**Calculated effective electron mass and band gap of crystals of space group R32**

Below are calculated effective electron mass and band gap for 11 crystals of space group R32. The method throughout is r2SCAN, and the code is GPAW.

```
crystal     electron mass (mₑ)  band gap (eV)
Al2PbB2O7                1.668           4.96
SrSc2TiO6                1.213           2.55
SrAl2B2S7                0.973           2.83
SrTiBi2O6                0.928           0.90
HfAl2PbO6                0.919           2.78
SrAl2B2Se7               0.790           2.28
SrAl2B2O7                0.536           5.28
RbZn2BO3F2               0.532           4.02
KNb2CuO6                 0.506           0.40
LaAl2InO6                0.377           2.47
AlGaO3                   0.332           4.79
```

The largest band gap belongs to SrAl2B2O7, with 5.28 eV, and the smallest band gap to KNb2CuO6, with 0.40 eV. In this table, the band gap and the effective electron mass show no clear relation to each other. For SrAl2B2O7 5.28 eV, SrAl2B2S7 2.83 eV, SrAl2B2Se7 2.28 eV, where one element steps down its group, the band gap drops steadily from one member to the next. If we take only the 7 crystals that contain aluminium, the band gap averages 3.63 eV. Over the remaining crystals it averages 1.97 eV.